### Band gaps of crystals that contain oxygen from calculation

The table lists 14 crystals that contain oxygen with their band gaps, calculated with r2SCAN in VASP 6.6.1. The geometries come from an earlier relaxation with PBE. Only the mean atomic mass is taken from the formula. The other values are calculated.

| crystal | mean atomic mass (u) | band gap (eV) |
|---|---|---|
| Li2AlGaO4 (C2/m) | 21.8 | 5.3 |
| MgZnH4Se2O10 (P-1) | 22.9 | 3.7 |
| TiCdSi2O7 (C2) | 29.9 | 3.2 |
| MgZnO2 (Ama2) | 30.4 | 2.4 |
| SiGeSnO6 (P2) | 35.0 | 3.4 |
| Ti2MnCdO6 (R-3) | 35.9 | 2.0 |
| Li2TaNbO6 (P4/m) | 38.4 | 2.4 |
| SrHfAl2O6 (P4/mmm) | 41.6 | 2.5 |
| MgCdSn2O6 (Pmc2_1) | 47.0 | 1.9 |
| Zn2CdO3 (Cmc2_1) | 48.5 | 0.6 |
| ZnWO4 (P2/c) | 52.2 | 3.1 |
| Cd2SnO4 (Pbam) | 58.2 | 0.9 |
| Sr2HfPbO6 (I4/m) | 65.7 | 2.6 |
| Ba2CdOsO6 (Fm-3m) | 67.3 | 0.0 |

The mean atomic mass and the band gap tend to move in opposite directions: a higher mean atomic mass usually means a smaller band gap. For ZnWO4 and Ti2MnCdO6, the mean atomic mass is 52.2 u and 35.9 u, and the band gap is 3.1 eV and 2.0 eV. Here the crystal with the higher mean atomic mass has the larger band gap, against the tendency. Averaged over the 6 crystals that contain cadmium, the band gap is 1.4 eV. For the remaining crystals the mean is 3.2 eV.